### Density and volume per atom for a set of crystals of three elements

The entries in the table are the density and volume per atom of 13 crystals of three elements, computed with PET-OMat-S in UPET 0.3.1. No calculation enters the mean atomic mass. It follows from the formula of each crystal.

| crystal | mean atomic mass (u) | density (g/cm³) | volume per atom (Å³) |
|---|---|---|---|
| Ni3Au3Sn2 (Pmm2) | 125.55 | 12.7 | 16.415 |
| TaAgRu2 (Heusler) | 122.74 | 13.0 | 15.687 |
| NaBiTe2 (P4/mmm) | 121.79 | 6.3 | 32.221 |
| CaGaPt (Pnma) | 101.63 | 8.3 | 20.404 |
| HfPbO3 (P4mm) | 86.74 | 9.9 | 14.507 |
| MgCd3Se4 (R-3m) | 84.68 | 6.1 | 23.067 |
| AlSb2As3 (I-4m2) | 82.54 | 4.6 | 29.690 |
| FeNi4Pt (P3m1) | 80.95 | 11.2 | 12.029 |
| TaNb2N3 (P2/m) | 68.13 | 10.3 | 11.027 |
| Fe3Co8Pd (P2/m) | 62.12 | 9.0 | 11.492 |
| TiMoN2 (P6_3/mmc) | 42.96 | 7.2 | 9.851 |
| Sr2CrO4 (I4/mmm) | 41.60 | 5.1 | 13.446 |
| Ti3VSi8 (Cm) | 34.94 | 4.1 | 14.053 |

The volume per atom ranges from 9.851 Å³ for TiMoN2 to 32.221 Å³ for NaBiTe2. On the whole, the mean atomic mass is higher where the volume per atom is larger. AlSb2As3 and TaAgRu2 go against this trend. AlSb2As3 has the larger volume per atom of the two (29.690 Å³ against 15.687 Å³), yet its mean atomic mass, 82.54 u, is lower than that of TaAgRu2, 122.74 u. Another case of this kind is Ti3VSi8 compared with TaNb2N3. Although the volume per atom of Ti3VSi8 (14.053 Å³) is larger than that of TaNb2N3 (11.027 Å³), the mean atomic mass of Ti3VSi8 (34.94 u) is lower than that of TaNb2N3 (68.13 u).